## Calculated transverse speed of sound, bulk modulus, basal-plane product of resistivity and mean free path and maximum zone-centre phonon frequency without LO shift of crystals of space group P4/mmm that contain ruthenium

Listed below are the transverse speed of sound, bulk modulus, basal-plane product of resistivity and mean free path and maximum zone-centre phonon frequency without LO shift of 7 crystals of space group P4/mmm that contain ruthenium. All values were calculated at the PBE level, with VASP 6.6.1 used throughout.

| crystal | transverse speed of sound (km/s) | bulk modulus (GPa) | basal-plane product of resistivity and mean free path (×10⁻¹⁶ Ω m²) | max. phonon at Γ, no LO shift (cm⁻¹) |
|---|---|---|---|---|
| TaCo2Ru | 3.2 | 255.8 | 7.35 | 228.4 |
| TaCu2Ru | 2.3 | 200.3 | 9.19 | 227.2 |
| TaNi2Ru | 3.0 | 237.1 | 13.10 | 251.9 |
| TaNbRu2 | 2.6 | 235.3 | 8.00 | 198.6 |
| Al2CuRu | 3.5 | 156.9 | 12.38 | 398.1 |
| NbAlRu2 | 3.5 | 221.5 | 16.22 | 360.5 |
| TiNbRu2 | 3.0 | 225.8 | 9.22 | 288.9 |

The extremes of the basal-plane product of resistivity and mean free path are given by NbAlRu2 with 16.22 ×10⁻¹⁶ Ω m² at the upper end and by TaCo2Ru with 7.35 ×10⁻¹⁶ Ω m² at the lower end. A tendency is observed for the basal-plane product of resistivity and mean free path to be larger where the maximum zone-centre phonon frequency without LO shift is higher. Not every pair fits. For TaCo2Ru the maximum zone-centre phonon frequency without LO shift is 228.4 cm⁻¹ and the basal-plane product of resistivity and mean free path is 7.35 ×10⁻¹⁶ Ω m². For TaCu2Ru they are 227.2 cm⁻¹ and 9.19 ×10⁻¹⁶ Ω m². The basal-plane product of resistivity and mean free path of TaCo2Ru is smaller, although its maximum zone-centre phonon frequency without LO shift is higher. The mean basal-plane product of resistivity and mean free path is 9.41 ×10⁻¹⁶ Ω m² for the 4 crystals that contain tantalum and 12.61 ×10⁻¹⁶ Ω m² for those that do not.